Calculations with PBEsol in Quantum ESPRESSO 7.5 supply the band gaps of the 13 crystals of space group C2/m that contain oxygen shown below. The values of mean atomic mass are taken from the formula of each crystal and were not calculated.

```
crystal     mean atomic mass (u)  band gap (eV)
Ca2PtRhO6                  47.41           0.00
AlGa2Cu3O6                 37.76           1.28
LaTaO4                     63.98           3.67
SiGeO4                     27.45           2.96
Y3GaCu4O8                  44.91           1.43
LiAg7O4                    68.84           0.51
YTaO4                      55.64           3.86
MnCuO2                     37.62           0.00
ZrHf2NbO8                  55.76           0.00
Ca2TiPtO6                  41.91           1.16
Sr2CuAuO4                  62.47           1.09
ScTaO4                     48.32           3.65
Al4SiO8                    20.31           4.59
```

The values of the mean atomic mass and those of the band gap vary independently of one another, as far as this table shows. Of the crystals listed, 3 contain tantalum. Their mean band gap is 3.73 eV, compared with 1.30 eV for the others. Replacing one element by the next heavier member of its group does not alter the band gap in a consistent direction, as ScTaO4 3.65 eV, YTaO4 3.86 eV, LaTaO4 3.67 eV shows. The band gap of YTaO4 is 3.86 eV, that of ZrHf2NbO8 is 0.00 eV, even though the two crystals hardly differ in mean atomic mass (55.64 u and 55.76 u).

It is common for PBEsol to give band gaps smaller than measured ones.